### Survey of volume per atom, maximum atomic spin moment and formation energy across crystals of space group Fmm2 that contain oxygen

The following 13 crystals of space group Fmm2 that contain oxygen were calculated with PBE+U. The program was VASP 6.6.1. The table shows their volume per atom, maximum atomic spin moment and formation energy. A caution is in order. Calculations like these do not establish that each crystal can be made, and some exist only on paper.

```
crystal,volume per atom (Å³),max. spin moment of an atom (μB),formation energy (eV/atom)
Sr5CrFe2O10,15.00,4.1,-2.62
Rb3VO3F2,20.69,0.0,-2.62
Ba2MgCr3O9,11.86,2.3,-2.38
Sr4Mn6SO16,15.94,3.7,-2.32
Sr4Fe6MoO16,18.80,4.2,-2.26
Ca4Fe6MoO16,17.53,4.2,-2.24
Sr2NiSn3O9,13.38,1.8,-2.24
Sr4Fe6SeO16,17.51,4.2,-2.11
Ca4Co6MoO16,16.33,3.0,-2.04
Ca4Co6O13,16.11,3.0,-1.94
Sr4Co6SeO16,17.16,3.0,-1.93
Li4CrTlO4,12.40,2.9,-1.80
Ca4Ni6O13,15.91,2.1,-1.65
```

A similar volume per atom does not imply a similar formation energy. For Sr4Mn6SO16 the values are 15.94 Å³ and -2.32 eV/atom. For Ca4Ni6O13 they are 15.91 Å³ and -1.65 eV/atom. No clear connection between the volume per atom and the formation energy can be seen here. We may divide the table into two groups. The 4 crystals that contain calcium have a mean formation energy of -1.97 eV/atom. The others have one of -2.25 eV/atom.